We calculated the lattice parameter a, elastic constant C12 and Young's modulus of 10 crystals of space group R3m that contain platinum with EAM, using LAMMPS. The results are summarized in the table.

| crystal | a (Å) | C12 (GPa) | Young's modulus (GPa) |
|---|---|---|---|
| Fe4CoNiPt2 | 4.04 | 171 | 201 |
| CoCuPt2 | 2.67 | 163 | 161 |
| Co3Cu2Pt3 | 2.65 | 149 | 148 |
| Co3Ni4Pd8Pt | 2.68 | 146 | 156 |
| CoNi2Pt | 2.58 | 142 | 164 |
| Ni4PdPt2 | 2.65 | 134 | 153 |
| Fe2Co3Ni2Pt | 2.55 | 125 | 141 |
| CoCu2Pt | 2.60 | 118 | 123 |
| Cu4Ag3Pt | 2.74 | 102 | 100 |
| AlCu3Pt | 2.65 | 91 | 83 |

- As a rule, the elastic constant C12 is higher where the Young's modulus is higher, though the trend is not strict.
- For CoNi2Pt and Co3Cu2Pt3, the relation is reversed. The Young's modulus of CoNi2Pt is higher (164 GPa against 148 GPa), but its elastic constant C12 is lower (142 GPa against 149 GPa).
- The mean Young's modulus is 156 GPa among the 7 crystals that contain cobalt and 112 GPa among those that do not.